### On the elastic constant C12, elastic constant C11 and shear modulus of crystals of two elements

This section turns to 14 crystals of two elements, whose elastic constant C12, elastic constant C11 and shear modulus were computed with revPBE as implemented in GPAW 26.7.0 and are listed in the table that follows.

\begin{tabular}{lrrr}
\hline
crystal & C12 (GPa) & C11 (GPa) & shear modulus (GPa) \\
\hline
MgTe (wurtzite) & 26 & 49.73 & 12 \\
InAs (zinc blende) & 35 & 67.83 & 25 \\
AlSb (wurtzite) & 30 & 88.77 & 28 \\
GaAs (zinc blende) & 39 & 94.53 & 39 \\
PbTe (rock salt) & 6 & 95.10 & 23 \\
PbSe (rock salt) & 12 & 105.19 & 26 \\
PbS (rock salt) & 17 & 114.08 & 29 \\
ScBi (rock salt) & 21 & 124.24 & 29 \\
ScSb (rock salt) & 23 & 143.62 & 34 \\
SiGe (wurtzite) & 37 & 152.05 & 54 \\
MgO (wurtzite) & 87 & 181.66 & 47 \\
ZnO (rock salt) & 131 & 209.87 & 61 \\
TiCo (CsCl type) & 113 & 246.25 & 68 \\
AlN (zinc blende) & 144 & 274.33 & 117 \\
\hline
\end{tabular}

- Within this set, AlN has the highest elastic constant C11, at 274.33 GPa, whereas MgTe has the lowest elastic constant C11, at 49.73 GPa.
- Looking across the table, the shear modulus is mostly higher where the elastic constant C11 is higher, even if this does not hold for every pair of crystals.
- An exception can be seen in PbS compared with GaAs, since PbS has a higher elastic constant C11 (114.08 GPa as opposed to 94.53 GPa) but a lower shear modulus (29 GPa as opposed to 39 GPa).
- A steady decline in the elastic constant C11 is found along PbS 114.08 GPa, PbSe 105.19 GPa, PbTe 95.10 GPa, where one element is exchanged for the next one down its group.